Listed below are 12 point defects in crystals that contain nickel with their distance to the site's neighbours, change in volume per atom and density of states near the Fermi level. All values were calculated with PBE in the unnamed code.

| crystal | crystal structure | defect | mean distance to neighbours (Å) | change in volume (%) | DOS within 0.4 eV of the Fermi level (states/eV per atom) |
|---|---|---|---|---|---|
| MnNiTeSe | P3m1 | 25% P | 2.30 | -5.30 | 0.63 |
| NiIr11 | P-6m2 | 2.27% Cu | 2.73 | -0.31 | 1.26 |
| Al2NiRu | Heusler | Mn-doped, cell of 32 atoms | 2.51 | 0.20 | 0.42 |
| Fe2Ni2PdPt3 | Cmmm | 8.33% Au | 2.73 | 0.48 | 0.94 |
| VNiPt | Imm2 | 20% Li | 2.68 | 0.51 | 0.82 |
| Ni | fcc | Zn-doped, cell of 27 atoms | 2.51 | 0.68 | 1.49 |
| Ni3Cu2AgSn2 | Cmmm | 12.5% Zn | 2.71 | 0.74 | 0.49 |
| NiPd2Pt5Si8 | Pm | 12.5% Ga | 2.64 | 0.80 | 0.25 |
| ZnNiSn2 | P-3m1 | 16.7% Ag, −2% biaxial strain in the (0001) plane | 2.81 | 1.24 | 0.39 |
| Ti3Ni4 | R-3 | 6.25% Pt | 2.60 | 1.63 | 0.92 |
| Zr2Ni | I4/mcm | 12.5% Ag | 2.84 | 2.11 | 1.20 |
| Co2NiS4 | I4_1/amd | Mg-doped, cell of 28 atoms | 2.46 | 3.34 | 0.66 |

No clear tendency is found when the change in volume per atom is compared with the distance to the site's neighbours in this set.